Table of elastic constant C12 and minimum optical phonon frequency for crystals that contain boron

Listed are 16 crystals that contain boron with their elastic constant C12 and minimum optical phonon frequency, as calculated with SevenNet-l3i5 in SevenNet 0.13.0.

| crystal | C12 (GPa) | min. optical phonon at Γ (cm⁻¹) |
|---|---|---|
| ScBN2 (P3m1) | 194.50 | 180 |
| BSbO4 (I4_1/amd) | -6.40 | 167 |
| B4SbAs5 (R3m) | 61.62 | 37 |
| B5SbAs4 (R3m) | 76.89 | 65 |
| Nb4BPS2 (P-3m1) | 91.84 | 76 |
| ZrVB2 (P4/mmm) | 185.35 | 108 |
| MgFeB4 (P6/mmm) | 140.00 | 114 |
| Nb4BPO2 (P-3m1) | 201.98 | 54 |
| Al2BSb2As (P3m1) | 42.71 | 44 |
| InB3N4 (P3m1) | 107.61 | 99 |
| LiZnB2 (P-6m2) | 3853.26 | -167 |
| LaIn3B4O12 (R32) | 155.94 | -32 |
| InBN2 (P3m1) | 326.11 | 175 |
| B7SbN6 (I-4m2) | 142.85 | 57 |
| Cd3BN3 (P4/mmm) | 67.79 | 48 |
| Zr2Hf3B4N (R3m) | 128.41 | 81 |

Across the table, elastic constant C12 does not follow minimum optical phonon frequency in any evident way. The elastic constant C12 ranges from -6.40 GPa for BSbO4 to 3853.26 GPa for LiZnB2.

In the table, negative phonon frequencies denote imaginary frequencies, which indicate that the structure is not stable in this form.